### Table of gap between filled and empty levels and defect formation energy for oxygen vacancies in crystals that contain oxygen

This table holds calculated gap between filled and empty levels and defect formation energy for 8 oxygen vacancies in crystals that contain oxygen. I ran the calculations in Quantum ESPRESSO at the PBEsol level.

| crystal | crystal structure | defect | gap between filled and empty levels (eV) | defect formation energy (eV) |
|---|---|---|---|---|
| ScAlO3 | R3c | O vacancy, cell of 39 atoms | 1.843 | 6.64 |
| Li3BrO | Pm-3m | O vacancy, cell of 39 atoms | 1.182 | 6.46 |
| YTaO4 | P2/c | O vacancy (4-fold site), cell of 23 atoms | 1.175 | 6.07 |
| HfSnO4 | Cmmm | O vacancy (next to 1 Hf and 2 Sn), cell of 23 atoms | 1.005 | 4.32 |
| La2O3 | P-3m1 | O vacancy (4-fold site), −1% biaxial strain in the (0001) plane, cell of 29 atoms | 0.497 | 0.77 |
| Ti2SO | Imm2 | O vacancy, cell of 31 atoms | 0.107 | 5.39 |
| BaPbO3 | Imma | O vacancy (5-fold site), cell of 29 atoms | 0.000 | 1.65 |
| ZnCdO2 | P3m1 | O vacancy (site 4 of 6), cell of 35 atoms | 0.000 | 3.87 |

In most pairs of crystals, the one with the higher defect formation energy also has the larger gap between filled and empty levels. One deviation concerns the O vacancy in ZnCdO2 and the O vacancy in La2O3: with 3.87 eV against 0.77 eV, the O vacancy in ZnCdO2 has the higher defect formation energy, yet its gap between filled and empty levels, 0.000 eV, is smaller than the 0.497 eV of the O vacancy in La2O3. Of the crystals listed, the O vacancy in ScAlO3 has the highest defect formation energy (6.64 eV) and the O vacancy in La2O3 the lowest defect formation energy (0.77 eV).